For 11 crystals of space group P3m1 that contain phosphorus, the effective hole mass and effective electron mass have been calculated with PBE, using SIESTA 5.4.2. The results are collected in the table below. It should be stated that the mean atomic mass follows from the formula alone and is not a calculated quantity.

| crystal | hole mass (mₑ) | mean atomic mass (u) | electron mass (mₑ) |
|---|---|---|---|
| AlIn2P3 | 0.21 | 58.3 | 0.096 |
| Al2InP3 | 0.30 | 43.6 | 0.355 |
| Al3SbAsP | 0.24 | 51.4 | 0.160 |
| B2PN | 0.33 | 16.7 | 0.426 |
| GaBP2 | 0.33 | 35.6 | 0.320 |
| Al3AsP2 | 0.31 | 36.3 | 0.329 |
| Ga5In3P8 | 0.24 | 58.8 | 0.150 |
| Al3Ga2BP6 | 0.33 | 34.8 | 0.200 |
| Ga3As2P | 0.10 | 65.0 | 0.045 |
| Al3As2P | 0.26 | 43.6 | 0.331 |
| Al3Ga3As5P | 0.16 | 58.0 | 0.069 |

Averaged over the 3 crystals that contain boron, the effective hole mass is 0.33 mₑ. For the remaining crystals the mean is 0.23 mₑ. Crystals with a higher mean atomic mass tend to have a smaller effective hole mass, although the relation is not strict. One departure from the trend concerns Ga5In3P8 and Al3Ga3As5P. With a mean atomic mass of 58.8 u, Ga5In3P8 lies above Al3Ga3As5P at 58.0 u, but its effective hole mass, 0.24 mₑ, is larger than that of Al3Ga3As5P, 0.16 mₑ.